## Calculated band gap, electron affinity and ionisation energy for films with (010) faces

The table lists 7 films with (010) faces together with their band gap, electron affinity and ionisation energy. All values were calculated with PBE in GPAW 26.7.0.

```json
[
  {"crystal": "MgHf2O5(010)", "crystal structure": "Cmcm", "film": "10.3 Å", "band gap (eV)": 3.578, "electron affinity (eV)": 3.59, "ionisation energy (eV)": 7.17},
  {"crystal": "Zn3Te2S(010)", "crystal structure": "Cm", "film": "6.3 Å", "band gap (eV)": 1.678, "electron affinity (eV)": 3.58, "ionisation energy (eV)": 5.26},
  {"crystal": "Mg4Te3Se(010)", "crystal structure": "Cm", "film": "9.0 Å", "band gap (eV)": 2.558, "electron affinity (eV)": 3.35, "ionisation energy (eV)": 5.91},
  {"crystal": "SiGe(010)", "crystal structure": "Amm2", "film": "5.9 Å, H-capped", "band gap (eV)": 1.392, "electron affinity (eV)": 3.29, "ionisation energy (eV)": 4.68},
  {"crystal": "CsRbAu2Se2(010)", "crystal structure": "–", "film": "11 Å, Rb at the surface", "band gap (eV)": 1.542, "electron affinity (eV)": 2.50, "ionisation energy (eV)": 4.04},
  {"crystal": "CsRbLu2Se4(010)", "crystal structure": "C2/m", "film": "10.4 Å", "band gap (eV)": 1.826, "electron affinity (eV)": 2.22, "ionisation energy (eV)": 4.04},
  {"crystal": "Cs2BrCl(010)", "crystal structure": "C2/m", "film": "10.2 Å", "band gap (eV)": 3.876, "electron affinity (eV)": 1.42, "ionisation energy (eV)": 5.29}
]
```

Compare the columns for ionisation energy and band gap. Where the ionisation energy is higher, the band gap is mostly larger too. SiGe(010) and CsRbLu2Se4(010) go against this tendency. SiGe(010) has the higher ionisation energy of the two (4.68 eV and 4.04 eV), but its band gap of 1.392 eV is smaller than that of CsRbLu2Se4(010), which is 1.826 eV. Cs2BrCl(010) has the largest band gap in the table, 3.876 eV. At the other end, SiGe(010) has the smallest band gap, 1.392 eV.